Table of mean nearest-neighbour distance and work function for films with (100) faces

Calculated mean nearest-neighbour distance and work function of 12 films with (100) faces (PBE, VASP).

```
crystal        crystal structure                    film  mean nearest-neighbour distance (Å)  work function (eV)
WSiGe(100)                  Cmmm                   4.7 Å                                 2.61                4.73
Au3Bi(100)                  Pmmn                  11.6 Å                                 2.89                4.62
LaIr2As2(100)             P4/nmm                   6.5 Å                                 2.60                3.87
NiRuSi2(100)                P2_1                   4.6 Å                                 2.37                4.42
Al6Cu(100)                  C2/m                   8.9 Å                                 2.67                4.17
Cu2Sb(100)                P4/nmm                   4.0 Å                                 2.52                4.78
TiCu(100)                 P4/nmm                   6.2 Å                                 2.56                3.59
CaSn(100)                   Cmcm                   7.2 Å                                 3.06                3.44
CsRb(100)                 P4/mmm                   7.0 Å                                 5.11                2.06
Ni3Pd(100)                  Pmmn                   6.3 Å                                 2.52                5.08
CoNi2Si6(100)               Immm                   7.6 Å                                 2.33                4.89
Ta3Nb2W5(100)                  –  8 Å, Nb at the surface                                 2.69                3.90
```

In most cases a crystal with a larger mean nearest-neighbour distance has a smaller work function. Au3Bi(100) is an exception: its mean nearest-neighbour distance is larger than that of TiCu(100) (2.89 Å against 2.56 Å), yet its work function is larger (4.62 eV against 3.59 eV).